# The ionisation energy, electron affinity and minimum direct gap of films with (11-20) faces that contain phosphorus

Below, 7 films with (11-20) faces that contain phosphorus are compared by their ionisation energy, electron affinity and minimum direct gap, each calculated with HSE06 as implemented in VASP. The crystal structures had been relaxed beforehand with r2SCAN.

```
crystal           crystal structure   film  ionisation energy (eV)  electron affinity (eV)  minimum direct gap (eV)
Sr2Au2AsP(11-20)              P-6m2  4.4 Å                     3.9                    2.61                    1.442
AlGeP(11-20)                   P3m1  7.8 Å                     5.5                    4.38                    1.154
AlTlAsP(11-20)                 P3m1  8.2 Å                     5.5                    3.92                    1.607
In3P2N(11-20)                  P3m1  5.9 Å                     5.6                    4.24                    1.588
In4CdP4Se(11-20)                R3m  4.2 Å                     5.9                    3.35                    2.507
B3AsP2(11-20)                  P3m1  8.1 Å                     6.0                    4.72                    1.613
Al4GaAsP4(11-20)                R3m  7.8 Å                     6.1                    4.02                    2.273
```

Of all entries, In4CdP4Se(11-20) shows the largest minimum direct gap, 2.507 eV, and AlGeP(11-20) the smallest, 1.154 eV. The minimum direct gap and the ionisation energy tend to rise together, with a larger minimum direct gap generally accompanied by a higher ionisation energy. Sr2Au2AsP(11-20) does not fit this tendency: its minimum direct gap is larger than that of AlGeP(11-20) (1.442 eV against 1.154 eV), yet its ionisation energy is lower (3.9 eV against 5.5 eV).